**Results for crystals of space group P6_3/mmc: volume per atom and elastic constant C12**

We calculate volume per atom and elastic constant C12 for 9 crystals of space group P6_3/mmc with SevenNet-l3i5, using SevenNet, and list them below.

```json
[
  {"crystal": "ScAlSe3", "volume per atom (Å³)": 24.307, "C12 (GPa)": 66.41},
  {"crystal": "CuInS2", "volume per atom (Å³)": 23.822, "C12 (GPa)": 29.55},
  {"crystal": "NiPtGe", "volume per atom (Å³)": 13.613, "C12 (GPa)": 182.16},
  {"crystal": "LiSmO2", "volume per atom (Å³)": 16.599, "C12 (GPa)": 59.45},
  {"crystal": "Hf4AlN3", "volume per atom (Å³)": 13.895, "C12 (GPa)": 131.11},
  {"crystal": "Ti3AlN2", "volume per atom (Å³)": 11.988, "C12 (GPa)": 139.50},
  {"crystal": "Ti3GaN2", "volume per atom (Å³)": 11.895, "C12 (GPa)": 149.11},
  {"crystal": "AlInS3", "volume per atom (Å³)": 21.225, "C12 (GPa)": 80.25},
  {"crystal": "Ti3InN2", "volume per atom (Å³)": 12.803, "C12 (GPa)": 113.38}
]
```

The elastic constant C12 is highest for NiPtGe, at 182.16 GPa, and lowest for CuInS2, at 29.55 GPa. Across the table, volumes per atom and elastic constants C12 mostly move in opposite directions. Not every pair follows the rule. The volume per atom of NiPtGe is larger than that of Ti3AlN2, 13.613 Å³ against 11.988 Å³, yet its elastic constant C12, 182.16 GPa, is higher than that of Ti3AlN2, 139.50 GPa. Going down the group, the elastic constant C12 does not change in one direction: Ti3AlN2 139.50 GPa, Ti3GaN2 149.11 GPa, Ti3InN2 113.38 GPa. Averaged over the 4 crystals that contain nitrogen, the elastic constant C12 is 133.28 GPa. The others average 83.56 GPa.